Calculated with MACE-MPA-0 in MACE 0.3.16, the Poisson's ratio, transverse speed of sound, mean nearest-neighbour distance and Young's modulus of 10 crystals that contain thorium are collected in the table below.

```
crystal      structure  Poisson's ratio  transverse speed of sound (km/s)  mean nearest-neighbour distance (Å)  Young's modulus (GPa)
ThBaTe4           C2/m             0.35                             1.338                               3.1914                   32.6
ThPt              Cmcm             0.41                             1.224                               2.9862                   61.0
ThLaZn4           Pmmm             0.27                             1.901                               2.8477                   72.6
ThRh              Cmcm             0.38                             1.566                               2.8989                   80.5
Th2BiIO2          P4mm             0.22                             1.884                               2.7101                   88.8
ThPt2      cubic Laves             0.39                             1.523                               2.9270                  111.4
ThCo2As2        P4/nmm             0.32                             2.459                               2.5208                  161.8
ThAl8Fe4        I4/mmm             0.24                             3.619                               2.6168                  185.0
ThHf3Pd12        P-3m1             0.32                             2.402                               2.8207                  192.0
Th2CoN3           Immm             0.31                             2.674                               2.1573                  206.4
```

Among these crystals, ThBaTe4 has the largest mean nearest-neighbour distance, at 3.1914 Å, while Th2CoN3 has the smallest, at 2.1573 Å. Where the mean nearest-neighbour distance is larger, the transverse speed of sound is usually lower. With a mean nearest-neighbour distance of 3.1914 Å, ThBaTe4 exceeds ThPt (2.9862 Å) in this respect, yet the transverse speed of sound of ThBaTe4, 1.338 km/s, is higher than that of ThPt, 1.224 km/s.